### Formation energy, mean nearest-neighbour distance and density of states near the Fermi level calculated for crystals of space group P3m1 that contain selenium

Listed below are 12 crystals of space group P3m1 that contain selenium together with their formation energy, mean nearest-neighbour distance and density of states near the Fermi level. Each value comes from a calculation with rev-vdW-DF2 in VASP 6.6.1.

| crystal | formation energy (eV/atom) | mean nearest-neighbour distance (Å) | DOS within 0.2 eV of the Fermi level (states/eV per atom) |
|---|---|---|---|
| Zn2SnTe2Se | -0.2907 | 2.842 | 0.16 |
| CuGeSb2Se5 | -0.2108 | 2.740 | 0.45 |
| Si2Te5SeC | 0.5070 | 2.727 | 0.13 |
| ZrHfNbSe6 | -1.1586 | 2.660 | 0.34 |
| TiNbTe2Se2 | -0.7348 | 2.656 | 0.72 |
| MoSnSe4 | -0.2812 | 2.642 | 0.30 |
| MoSnSe3S | -0.3284 | 2.636 | 0.39 |
| WSn2Se4S2 | -0.3135 | 2.626 | 0.22 |
| TiWTeSe3 | -0.6532 | 2.592 | 0.34 |
| TiVPtSe6 | -0.7098 | 2.534 | 0.41 |
| ZrTiSeS3 | -1.4658 | 2.520 | 0.20 |
| Ti2SeS3 | -1.3946 | 2.441 | 0.21 |

In most cases, a larger mean nearest-neighbour distance goes together with a higher formation energy. One exception: ZrHfNbSe6 has a larger mean nearest-neighbour distance than WSn2Se4S2 (2.660 Å against 2.626 Å), while the formation energy of ZrHfNbSe6 is lower (-1.1586 eV/atom against -0.3135 eV/atom). The same departure from the tendency is seen for Zn2SnTe2Se relative to Si2Te5SeC. Zn2SnTe2Se has a larger mean nearest-neighbour distance, 2.842 Å as opposed to 2.727 Å. Its formation energy is nevertheless lower, at -0.2907 eV/atom compared with 0.5070 eV/atom for Si2Te5SeC. The mean formation energy is -0.9916 eV/atom for the 5 crystals that contain titanium, and -0.2966 eV/atom for all the others. The formation energy ranges from -1.4658 eV/atom for ZrTiSeS3 to 0.5070 eV/atom for Si2Te5SeC.

Calculations of this kind do not show whether all of these crystals can be made, and some of them exist only on paper.